In the table, 8 crystals with the antifluorite structure appear with their minimum optical phonon frequency, lattice parameter a and band gap. Each value was calculated with LDA in Quantum ESPRESSO.

<table>
<tr><th>crystal</th><th>min. optical phonon at Γ (cm⁻¹)</th><th>a (Å)</th><th>band gap (eV)</th></tr>
<tr><td>K2Se</td><td>128.8</td><td>7.4292</td><td>2.091</td></tr>
<tr><td>K2S</td><td>135.7</td><td>7.1657</td><td>2.329</td></tr>
<tr><td>Hf2Ni</td><td>154.0</td><td>6.0613</td><td>0.000</td></tr>
<tr><td>K2O</td><td>165.9</td><td>6.1640</td><td>2.046</td></tr>
<tr><td>Na2Se</td><td>169.0</td><td>6.6521</td><td>2.022</td></tr>
<tr><td>Al2Au</td><td>234.4</td><td>5.9539</td><td>0.000</td></tr>
<tr><td>Al2Ru</td><td>269.5</td><td>5.7683</td><td>0.000</td></tr>
<tr><td>Al2Cu</td><td>273.0</td><td>5.6680</td><td>0.000</td></tr>
</table>

The values K2O 2.046 eV, K2S 2.329 eV, K2Se 2.091 eV showed that the band gap did not simply rise or fall as one element was taken further down its group. Crystals with a larger lattice parameter a mostly had a larger band gap as well, though the tendency was not strict. This did not hold for K2Se and K2S. Although the lattice parameter a was larger for K2Se (7.4292 Å) than for K2S (7.1657 Å), the band gap of K2Se (2.091 eV) was smaller than that of K2S (2.329 eV). We split the table into the 3 crystals that contain potassium and the others. The mean band gap was 2.155 eV for the first group and 0.404 eV for the second.